### Point defects in crystals that contain phosphorus: computed maximum shift of a host atom and outward shift of the neighbours

The maximum shift of a host atom and outward shift of the neighbours given below were computed for 14 point defects in crystals that contain phosphorus at the MACE-MPA-0+D3(BJ) level, with MACE 0.3.16 used for all runs.

\begin{tabular}{lrrrr}
\hline
crystal & crystal structure & defect & max. shift of a host atom (Å) & mean outward shift of neighbours (Å) \\
\hline
AlBP2 & P-4m2 & P-on-B antisite, cell of 32 atoms & 0.205 & 0.205 \\
In4AsPN2 & I-42m & As-on-P antisite, cell of 32 atoms & 0.082 & 0.080 \\
Al7As6P & R3m & P-on-Al antisite (site 3 of 7), cell of 56 atoms & 0.058 & -0.044 \\
AlB3P2N2 & Cm & P vacancy (3-fold site), cell of 31 atoms & 1.500 & -0.065 \\
GaInP2 & Cm & Ga vacancy (site 1 of 3), cell of 35 atoms & 0.150 & -0.108 \\
Li3PO4 & Pmn2\_1 & O vacancy (site 1 of 3), cell of 31 atoms & 0.166 & -0.144 \\
ZnSnP2 & I-42d & Zn-on-Sn antisite, cell of 32 atoms & 0.152 & -0.150 \\
Al2Ga2BP5 & R3m & Ga vacancy (site 1 of 2), cell of 29 atoms & 0.283 & -0.258 \\
Al4Ga2As5P & Cm & Al vacancy (site 4 of 4), cell of 35 atoms & 0.362 & -0.265 \\
AlInP2 & R3m & P vacancy (next to 1 Al and 3 In), cell of 27 atoms & 0.496 & -0.380 \\
Ga4In2As5P & Pmm2 & As vacancy (site 1 of 3), cell of 23 atoms & 1.081 & -0.387 \\
Si5P6O25 & R-3 & O vacancy (site 3 of 5), cell of 35 atoms & 0.417 & -0.417 \\
Ga2AsP & P-4m2 & As vacancy, +1\% biaxial strain in the (001) plane, cell of 31 atoms & 0.443 & -0.442 \\
Al2In3AsP4 & R3m & Al vacancy (site 1 of 2), cell of 29 atoms & 2.038 & -0.595 \\
\hline
\end{tabular}

- Of all entries, the P-on-B antisite in AlBP2 has the largest outward shift of the neighbours, at 0.205 Å, while the Al vacancy in Al2In3AsP4 has the smallest outward shift of the neighbours, at -0.595 Å.
- Maximum shift of a host atom and outward shift of the neighbours run roughly against each other: the crystals with a larger maximum shift of a host atom mostly have a smaller outward shift of the neighbours.
- An exception is found for the P vacancy in AlB3P2N2 and the Al vacancy in Al4Ga2As5P: the P vacancy in AlB3P2N2 has the larger maximum shift of a host atom of the two (1.500 Å against 0.362 Å), yet its outward shift of the neighbours is larger (-0.065 Å against -0.265 Å).
- The mean outward shift of the neighbours is -0.039 Å for the 3 crystals that contain boron and -0.259 Å for all others in the table.